Listed below are 7 crystals of two elements with their maximum atomic spin moment and density of states near the Fermi level. All values were calculated with PBEsol, using SIESTA.

```
crystal              max. spin moment of an atom (μB)  DOS within 0.2 eV of the Fermi level (states/eV per atom)
Ni2Pt (P2/m)                                      0.8                                                       1.60
NbFe2 (cubic Laves)                               1.1                                                       1.39
FeCo3 (R-3m)                                      2.4                                                       1.07
FeCo5 (P2/m)                                      2.5                                                       1.01
FeAs (NiAs type)                                  1.0                                                       0.95
FeNi (Pmmn)                                       2.5                                                       0.85
FePt (R-3m)                                       2.9                                                       0.77
```

- At the top of the range in maximum atomic spin moment stands FePt, with 2.9 μB. At the bottom stands Ni2Pt, with 0.8 μB.
- On the whole, the density of states near the Fermi level is lower where the maximum atomic spin moment is larger.
- FeCo3 and FeAs are an exception. The maximum atomic spin moment of FeCo3, 2.4 μB, exceeds that of FeAs, 1.0 μB, yet the density of states near the Fermi level of FeCo3 is higher: 1.07 states/eV per atom against 0.95 states/eV per atom.